The table below gives the formation energy and mean nearest-neighbour distance of 11 crystals that contain nitrogen, calculated with PET-OMAD-S in UPET.

\begin{tabular}{lrr}
\hline
crystal & formation energy (eV/atom) & mean nearest-neighbour distance (Å) \\
\hline
Sc5InN6 (P2/m) & -1.704 & 2.22 \\
ZrHf2Nb2N5 (R3m) & -1.638 & 2.22 \\
TiTa2N3 (I4/mmm) & -1.405 & 2.11 \\
Li2ZrN2 (P-3m1) & -1.261 & 2.10 \\
TiWN (Cm) & -1.006 & 2.06 \\
TaNb3C2N2 (I4/mmm) & -0.910 & 2.20 \\
AlB2PN2 (Imm2) & -0.746 & 1.60 \\
Zn2SiSnN4 (Pc) & -0.456 & 1.88 \\
ScIn3N4 (P3m1) & -0.452 & 2.13 \\
KCu2BN2 (I4/mmm) & 0.001 & 1.85 \\
BN (WC type) & 1.104 & 1.80 \\
\hline
\end{tabular}

As a rule, the crystals with a larger mean nearest-neighbour distance have a lower formation energy, though the rule is not strict. The tendency does not hold everywhere. Take ScIn3N4 and TiWN: ScIn3N4 has the larger mean nearest-neighbour distance, 2.13 Å against 2.06 Å, but its formation energy of -0.452 eV/atom is higher than the -1.006 eV/atom of TiWN. If we sort the table by formation energy, BN comes out on top with 1.104 eV/atom and Sc5InN6 at the bottom with -1.704 eV/atom. If we split the table, the 3 crystals that contain boron average 0.120 eV/atom in formation energy, and the rest average -1.104 eV/atom.